### Computed densities of states near the Fermi level of selected crystals that contain platinum

Using AM05 as implemented in Quantum ESPRESSO, the densities of states near the Fermi level of 12 crystals that contain platinum were calculated. The results are shown below. Structural relaxation had been done earlier, with r2SCAN. The mean atomic mass is taken from the formula of each crystal, not from the calculations.

```
crystal	DOS within 0.2 eV of the Fermi level (states/eV per atom)	mean atomic mass (u)
Fe3Co2Pt (P-3m1)	1.17	80.1
ZrPt (CsCl type)	1.04	143.2
Fe2CoNi3Pt2 (Pmmm)	0.71	92.1
PtGe2 (P6/mmm)	0.68	113.4
TiPt3Si4 (Pm)	0.56	93.2
TaPt6Mo (P-6m2)	0.55	180.9
PtGe2 (I4/mmm)	0.52	113.4
Co3PtSi4 (R3)	0.44	60.5
Ni3PtSi4 (R3)	0.38	60.4
PtGe2 (Pnnm)	0.37	113.4
Pd3PtSi4 (R3)	0.35	78.3
PdPt3Si3Ge (Pm)	0.25	106.1
```

Of all entries, PdPt3Si3Ge has the lowest density of states near the Fermi level at 0.25 states/eV per atom, and Fe3Co2Pt the highest at 1.17 states/eV per atom. For the crystals listed, the density of states near the Fermi level and the mean atomic mass appear to be unrelated in any clear way. For the 5 crystals in the table that contain silicon, the mean density of states near the Fermi level comes to 0.40 states/eV per atom. The remaining crystals have a mean of 0.72 states/eV per atom.